## Table of density, mean nearest-neighbour distance and formation energy for crystals that contain palladium

This section reports the density, mean nearest-neighbour distance and formation energy of 17 crystals that contain palladium. The values were calculated with VASP 6.6.1, using r2SCAN. The mean atomic mass in the table is not a calculated result but follows from the chemical formula. Whether each of these crystals can be synthesised is not established by such calculations. Some are known only as hypothetical structures.

```
crystal              density (g/cm³)  mean atomic mass (u)  mean nearest-neighbour distance (Å)  formation energy (eV/atom)
Ta2PdO6 (P-42_1m)               8.62                  62.7                                1.934                     −2.4087
La4PdO8 (Cmmm)                  7.05                  60.8                                2.137                     −2.9694
Ni3Pd2IrSi3 (Amm2)              9.87                  73.9                                2.323                     −0.5897
Ni5PdGe3 (Amm2)                 9.22                  68.6                                2.364                     −0.2747
NiPdGe2 (Pmn2_1)                8.70                  77.6                                2.413                     −0.3093
PdSi (Pnma)                     7.55                  67.3                                2.437                     −0.5130
Pd4Pt2Si3 (Amm2)               11.57                 100.0                                2.445                     −0.7209
Pd3Pt3Si2Ge (P-62m)            12.85                 114.8                                2.448                     −0.6387
PdRuSi2 (P2_1)                  8.26                  65.9                                2.455                     −0.5456
Pd5PtGe3 (Amm2)                11.48                 105.0                                2.519                     −0.5209
NbPdSe (P2_13)                  8.00                  92.8                                2.589                     −0.2127
Ta3Pd8Si (P-6m2)               12.67                 118.5                                2.613                     −0.2784
Cu2PdSn (P2_1/m)                9.90                  88.1                                2.621                     −0.1779
Pd4Sb4Te3Se (R3)                8.08                 114.5                                2.696                     −0.3918
Pd5Pt3Mo4 (C2)                 13.87                 125.1                                2.722                     −0.2214
AuPd (Imm2)                    15.52                 151.7                                2.820                     −0.0888
AuPdSn4Bi4 (P222_1)             9.92                 161.4                                2.865                     −0.0133
```

The lowest formation energy was calculated for La4PdO8, −2.9694 eV/atom, whereas AuPdSn4Bi4 reaches the highest formation energy in the set, −0.0133 eV/atom. In general, the mean nearest-neighbour distance is larger where the formation energy is higher. Compare Ni5PdGe3 and PdRuSi2: the formation energy is higher for Ni5PdGe3 (−0.2747 eV/atom against −0.5456 eV/atom), whereas the mean nearest-neighbour distance of Ni5PdGe3 is smaller (2.364 Å against 2.455 Å). This does not follow the tendency.